### Band gap, shortest interatomic distance and c/a ratio of crystals of four elements

For 7 crystals of four elements, the band gap, shortest interatomic distance and c/a ratio are given in the following table. The values were obtained from calculations with r2SCAN in the unnamed code. Unlike the other values, the mean atomic mass is not a calculated result. It is taken from the formula.

| crystal | structure | band gap (eV) | shortest distance (Å) | c/a | mean atomic mass (u) |
|---|---|---|---|---|---|
| RbScS2O8 | P-3m1 | 4.75 | 1.45 | 1.517 | 27 |
| KScMo2O8 | P-3m1 | 4.11 | 1.72 | 1.237 | 34 |
| CaAlSiH | P3m1 | 0.64 | 1.73 | 1.147 | 24 |
| Sr2ZnMoO6 | I4/m | 2.51 | 1.91 | 1.442 | 43 |
| InGaZnO4 | R3m | 1.77 | 1.91 | 7.781 | 45 |
| Cu2ZnSnS4 | I-4 | 0.47 | 2.30 | 1.999 | 55 |
| Cu2ZnSnSe4 | I-4 | 0.08 | 2.41 | 1.997 | 78 |

- As a rule, crystals with a larger c/a ratio are seen to have a higher mean atomic mass as well, although there are exceptions.
- An exception to this tendency is formed by InGaZnO4 and Cu2ZnSnSe4. The c/a ratio of InGaZnO4 is larger (7.781 against 1.997), yet its mean atomic mass (45 u) is lower than that of Cu2ZnSnSe4 (78 u).
- For InGaZnO4, the c/a ratio is largest in the table, at 7.781. For CaAlSiH, it is smallest, at 1.147.
- If only the 4 crystals that contain zinc are considered, a mean c/a ratio of 3.305 is obtained, compared with 1.300 for the remaining crystals.